The data set covers 7 crystals of space group Pmmm that contain nickel. Their lattice parameter b and density are computed values, from optB88-vdW calculations run in SIESTA 5.4.2.

| crystal | b (Å) | density (g/cm³) |
|---|---|---|
| TaGaNi3Cu3 | 3.95 | 10.1 |
| NiPtRu2 | 3.80 | 13.8 |
| ZnNi2Re | 3.69 | 12.3 |
| FeCoNiPt | 3.66 | 12.3 |
| Fe3Co3Ni2 | 3.56 | 8.6 |
| ZnFeNi2 | 3.38 | 8.6 |
| TiZnNi2 | 2.99 | 7.6 |

As a rule, though not without exception, a larger lattice parameter b is accompanied by a higher density in this set. One counter-example is TaGaNi3Cu3, whose lattice parameter b of 3.95 Å is larger than the 3.69 Å of ZnNi2Re. Even so, its density is lower, at 10.1 g/cm³ compared with 12.3 g/cm³. TaGaNi3Cu3 has the largest lattice parameter b of all entries, at 3.95 Å. At the other end is TiZnNi2, with 2.99 Å.